# Table of maximum gap near the Fermi level and maximum shift of a host atom for point defects in crystals that contain scandium

My calculations with PBEsol in VASP gave the maximum gap near the Fermi level and maximum shift of a host atom of the 10 point defects in crystals that contain scandium shown in the table.

```
crystal     crystal structure                                                                        defect  max. gap near the Fermi level (eV)  max. shift of a host atom (Å)
MgSc2S4                spinel                                                   S vacancy, cell of 27 atoms                                1.04                           0.59
ScAlMgO4                  R3m                                           Sc-on-Mg antisite, cell of 28 atoms                                4.17                           0.09
MgScSe2I                I-4m2                                                   I vacancy, cell of 24 atoms                                1.68                           0.22
ScAl3O6                 P-3m1                                           Al-on-Sc antisite, cell of 40 atoms                                3.49                           0.13
Sc3In2N5                 C2/m                           N vacancy (next to 3 In and 3 Sc), cell of 29 atoms                                0.53                           0.14
Sc2AlInN4                Pmm2  In-on-Al antisite, −1.6% biaxial strain in the (001) plane, cell of 32 atoms                                1.25                           0.15
ScAlGaInN4               P2/m                                           In-on-Al antisite, cell of 32 atoms                                1.89                           0.13
Sc2Ni2BiSb                R3m                            Sb-on-Sc antisite (10-fold site), cell of 24 atoms                                0.24                           0.06
ScAlN2                   R-3m                                            N-on-Al antisite, cell of 28 atoms                                0.66                           0.23
ScZnInO4                  R3m                                           Zn-on-In antisite, cell of 28 atoms                                1.89                           0.07
```

At the top of the range for maximum gap near the Fermi level is the Sc-on-Mg antisite in ScAlMgO4 with 4.17 eV, and at the bottom is the Sb-on-Sc antisite in Sc2Ni2BiSb with 0.24 eV. The maximum gap near the Fermi level and the maximum shift of a host atom do not seem to be related in any clear way here. For the 3 crystals that contain oxygen, I got a mean maximum gap near the Fermi level of 3.18 eV, compared with 1.04 eV for all other crystals in the table.